## Table of ionisation energy and band gap for films with (010) faces

For 8 films with (010) faces the ionisation energy and band gap were computed with rev-vdW-DF2, using VASP, and the results are listed below. All structures used here come from an earlier relaxation with PBEsol.

| crystal | crystal structure | film | ionisation energy (eV) | band gap (eV) |
|---|---|---|---|---|
| ScInN2(010) | Pmmn | 9.1 Å | 4.381 | 1.4 |
| CdAs(010) | Pbca | 7.8 Å | 4.747 | 0.6 |
| Ge4Sn2Te3Se3(010) | Cm | 6.3 Å | 4.891 | 0.5 |
| Ge3TeSeS(010) | Cm | 7.9 Å | 4.995 | 0.7 |
| Ba2LaSbO6(010) | C2/m | 12.1 Å | 5.110 | 1.8 |
| Al4AsP3(010) | Cm | 3.9 Å | 6.059 | 2.1 |
| Si2GeN4(010) | P2_1/m | 5.9 Å | 6.399 | 1.6 |
| HfTiO4(010) | P2_12_12 | 10.1 Å | 7.000 | 2.8 |

In most cases, a crystal whose band gap is larger also has an ionisation energy that is higher. The trend does not hold everywhere. ScInN2(010) has a larger band gap than Ge4Sn2Te3Se3(010) (1.4 eV vs. 0.5 eV), and still its ionisation energy (4.381 eV) is lower than that of Ge4Sn2Te3Se3(010) (4.891 eV). HfTiO4(010) has the highest ionisation energy, at 7.000 eV, while ScInN2(010) has the lowest, at 4.381 eV.